### Density and band gap calculated for crystals that contain sulfur

Calculated values of density and band gap are given below for 10 crystals that contain sulfur. All were obtained with PBE using VASP.

| crystal | density (g/cm³) | band gap (eV) |
|---|---|---|
| Ba2Ti2SO5 (Pmm2) | 5.12 | 1.29 |
| Ca2SO (P4/mmm) | 2.77 | 2.31 |
| GeSb2S4 (I-4m2) | 4.49 | 0.00 |
| SrTiSnPbS6 (F-43m) | 4.61 | 0.00 |
| Zr3Hf2S10 (C2/m) | 5.29 | 0.34 |
| CuS (P6_3mc) | 4.47 | 0.00 |
| Mg5Te4S (R3m) | 3.45 | 1.83 |
| La2SnS5 (Pbam) | 5.06 | 0.00 |
| LiInS (P4/mmm) | 3.81 | 0.00 |
| Mn2TeS (R3m) | 4.23 | 0.00 |

Among the crystals listed, Zr3Hf2S10 has the highest density, at 5.29 g/cm³, and Ca2SO the lowest, at 2.77 g/cm³. The values in the table give no indication of a clear link between the band gap and the density.

Slightly too low densities are usually obtained with PBE, since its volumes are slightly larger than measured.